### Films with (010) faces: surface energy, mean nearest-neighbour distance, electron affinity and ionisation energy

This table holds calculated surface energy, mean nearest-neighbour distance, electron affinity and ionisation energy for 9 films with (010) faces. The method is PBEsol, the unnamed program.

```
crystal          crystal structure    film  surface energy (J/m²)  mean nearest-neighbour distance (Å)  electron affinity (eV)  ionisation energy (eV)
TiGeO4(010)                   Cmmm  12.9 Å                   0.92                                 1.86                     6.4                   7.787
HfSiO4(010)                   Cmmm  13.0 Å                   1.27                                 1.85                     5.7                   7.251
Cd4Se3S(010)                    Cm   4.3 Å                   0.29                                 2.50                     3.7                   5.953
AlGa3PN3(010)                   Cm   5.0 Å                   1.15                                 1.93                     4.1                   5.412
Ga5SbAs4(010)                   Cm   4.1 Å                   0.52                                 2.42                     3.8                   5.126
AlGaIn2As4(010)                 Cm   6.2 Å                   0.66                                 2.50                     4.7                   5.057
Bi2Se3(010)                   Pnma   6.2 Å                   0.44                                 2.68                     3.9                   4.920
Y2ScGaN4(010)                   Cm   8.1 Å                   2.20                                 2.07                     2.8                   3.448
Cs2CuAuO2(010)                C2/m  11.6 Å                   0.21                                 2.20                     1.5                   2.384
```

The ionisation energy is highest for TiGeO4(010) and lowest for Cs2CuAuO2(010), at 7.787 eV and 2.384 eV. Electron affinity and ionisation energy tend to rise together, with a larger electron affinity mostly paired with a higher ionisation energy. AlGaIn2As4(010) and Cd4Se3S(010) run against this: AlGaIn2As4(010) has the larger electron affinity (4.7 eV against 3.7 eV), yet its ionisation energy is lower (5.057 eV against 5.953 eV).